**Results for crystals of two elements: band gaps**

The band gaps given here for 13 crystals of two elements were obtained by calculation, with PBE0 as the method and VASP as the code. Structural relaxation was carried out earlier with PBE+D3(BJ), and the relaxed structures served as input for these calculations. The mean atomic mass listed here is derived from the formula, not computed by the workflow.

| crystal | band gap (eV) | mean atomic mass (u) |
|---|---|---|
| InTe (P6_3/mmc) | 1.485 | 121.21 |
| InTe (P-6m2) | 1.458 | 121.21 |
| WSe2 (P6_3/mmc) | 2.029 | 113.93 |
| InSe (P6_3/mmc) | 1.782 | 96.90 |
| InP (R-3m) | 1.908 | 72.90 |
| In2S3 (P-3m1) | 2.007 | 65.16 |
| CdCl2 (P4_2/nmc) | 4.843 | 61.10 |
| CdCl2 (CdI2 type) | 5.651 | 61.10 |
| Ga2S3 (P-3m1) | 1.593 | 47.13 |
| ZnCl2 (P4_2/nmc) | 6.085 | 45.43 |
| SeS3 (P3_121) | 2.675 | 43.79 |
| V2O5 (C2/m) | 3.053 | 25.98 |
| BP (R-3m) | 2.129 | 20.89 |

Of the crystals in the table, ZnCl2 has the largest band gap, at 6.085 eV, and InTe (P-6m2) the smallest band gap, at 1.458 eV. Across the table, crystals with a larger band gap mostly have a lower mean atomic mass, although the link is not strict. The comparison between WSe2 and Ga2S3 departs from this pattern, since WSe2 has the larger band gap, 2.029 eV against 1.593 eV, while its mean atomic mass is higher, 113.93 u against 47.13 u. The comparison of WSe2 with In2S3 shows that nearly equal band gap (2.029 eV against 2.007 eV) can come with a clearly different mean atomic mass (113.93 u against 65.16 u).